Crystals of three elements: effective hole mass, minimum direct gap, formation energy and effective electron mass

This page collects calculated effective hole mass, minimum direct gap, formation energy and effective electron mass for 7 crystals of three elements. The calculations used PBEsol in Quantum ESPRESSO.

| crystal | structure | hole mass (mₑ) | minimum direct gap (eV) | formation energy (eV/atom) | electron mass (mₑ) |
|---|---|---|---|---|---|
| ZnCdSe2 | P6_3mc | 0.2 | 0.6 | -0.58 | 0.1 |
| Tl3BiSe3 | R3m | 0.3 | 0.6 | -0.30 | 0.4 |
| Zn5Te4Se | I-4 | 0.2 | 1.2 | -0.44 | 0.1 |
| KAu3Se2 | P-3m1 | 0.3 | 1.4 | -0.34 | 0.3 |
| ZnSn2O3 | C2/m | 0.7 | 1.7 | -1.29 | 0.4 |
| Mg4CdS5 | I-4m2 | 0.7 | 2.6 | -1.26 | 0.2 |
| Mg5SeS4 | I-4m2 | 1.0 | 2.9 | -1.37 | 0.2 |

The formation energy ranges from -1.37 eV/atom for Mg5SeS4 to -0.30 eV/atom for Tl3BiSe3. The formation energy and the minimum direct gap tend to move in opposite directions. An example against the trend: KAu3Se2 has a formation energy of -0.34 eV/atom, ZnCdSe2 one of -0.58 eV/atom. The minimum direct gap of KAu3Se2 is 1.4 eV, which is larger than 0.6 eV for ZnCdSe2.